Elastic constant C44, maximum zone-centre phonon frequency without LO shift and transverse speed of sound across crystals that contain molybdenum

Calculations with PET-OMat-S in UPET 0.3.1 supplied the elastic constant C44, maximum zone-centre phonon frequency without LO shift and transverse speed of sound for the 18 crystals that contain molybdenum listed here. No calculation was needed for the mean atomic mass, which is fixed by the composition of each crystal.

```
crystal     structure  C44 (GPa)  max. phonon at Γ, no LO shift (cm⁻¹)  mean atomic mass (u)  transverse speed of sound (km/s)
TaMo3N4         P-3m1     220.28                                 590.2                 65.60                              4.40
CrMo3N4         P-3m1     203.59                                 590.5                 49.48                              4.76
NbCo6Mo        P4/mmm     151.16                                 245.7                 67.81                              3.50
CoMo3          P4/mmm     108.34                                 251.4                 86.70                              2.72
NbCo6Mo         P-6m2     102.26                                 281.7                 67.81                              3.45
TaNbMo3           R3m      98.83                                 237.9                112.34                              2.72
TiTaW5Mo          R3m      91.12                                 273.0                155.50                              2.30
Li12WMoN8       P-4m2      68.69                                 891.5                 21.60                              4.49
Li12CrMoN8      P-4m2      64.89                                 881.6                 15.60                              5.05
TiV3Mo8         P-4m2      58.29                                 360.7                 80.69                              2.44
CrMoO6         P4/mmm      57.54                                 675.4                 30.49                              4.73
NiMoGe4          R-3m      56.03                                 228.6                 74.19                              2.07
Al2Mo          P6/mmm      52.98                                 407.9                 49.97                              3.62
AlMo4Se8        F-43m      45.30                                 347.7                 80.20                              2.55
TaNbMo2       Heusler      40.58                                 241.2                116.44                              2.24
TiMoGe           P3m1      31.73                                 312.7                 72.15                              1.96
Sr2CdMoS6        I4/m      15.52                                 367.9                 57.60                              2.08
Cu3Mo2         P4/nmm      15.45                                 250.5                 76.51                              1.54
```

The transverse speed of sound ranges from 1.54 km/s for Cu3Mo2 to 5.05 km/s for Li12CrMoN8. As a rule, though not without exceptions, the transverse speed of sound rises with the maximum zone-centre phonon frequency without LO shift. The tendency does not hold everywhere. For Sr2CdMoS6, the maximum zone-centre phonon frequency without LO shift is 367.9 cm⁻¹, above the 245.7 cm⁻¹ of NbCo6Mo (P4/mmm), but the transverse speed of sound of Sr2CdMoS6, 2.08 km/s, is lower than that of NbCo6Mo (P4/mmm), 3.50 km/s. Averaged over the 3 crystals that contain chromium, the transverse speed of sound is 4.85 km/s. For the remainder, the average is 2.81 km/s.